# Values of maximum zone-centre phonon frequency without LO shift, density and minimum optical phonon frequency in crystals of space group I4/mmm that contain chlorine

The table lists the maximum zone-centre phonon frequency without LO shift, density and minimum optical phonon frequency of 6 crystals of space group I4/mmm that contain chlorine, calculated with PBEsol in VASP 6.6.1.

<table>
<tr><th>crystal</th><th>max. phonon at Γ, no LO shift (cm⁻¹)</th><th>density (g/cm³)</th><th>min. optical phonon at Γ (cm⁻¹)</th></tr>
<tr><td>Ca2ZnCl2O2</td><td>596.57</td><td>3.7</td><td>100</td></tr>
<tr><td>Ag3BrCl2</td><td>181.15</td><td>6.2</td><td>25</td></tr>
<tr><td>Au3BrCl2</td><td>198.97</td><td>9.6</td><td>25</td></tr>
<tr><td>K2Na2Cl2O</td><td>418.51</td><td>1.9</td><td>-55</td></tr>
<tr><td>Cu3BrCl2</td><td>207.78</td><td>5.7</td><td>-60</td></tr>
<tr><td>Li2SnBr4Cl2</td><td>320.95</td><td>3.4</td><td>-180</td></tr>
</table>

On the whole, the density falls as the maximum zone-centre phonon frequency without LO shift rises, though the trend admits exceptions. Take Ca2ZnCl2O2 and K2Na2Cl2O. The maximum zone-centre phonon frequency without LO shift of Ca2ZnCl2O2 is higher, 596.57 cm⁻¹ against 418.51 cm⁻¹, but its density, 3.7 g/cm³, is higher than that of K2Na2Cl2O, 1.9 g/cm³. Ca2ZnCl2O2 shows the highest maximum zone-centre phonon frequency without LO shift in the table (596.57 cm⁻¹), while Ag3BrCl2 shows the lowest maximum zone-centre phonon frequency without LO shift (181.15 cm⁻¹). Along the series Cu3BrCl2 207.78 cm⁻¹, Ag3BrCl2 181.15 cm⁻¹, Au3BrCl2 198.97 cm⁻¹, in which a single element descends one group, the maximum zone-centre phonon frequency without LO shift changes direction along the way. A negative entry in the phonon table stands for an imaginary frequency. Such a frequency means that the structure, in this form, is not stable.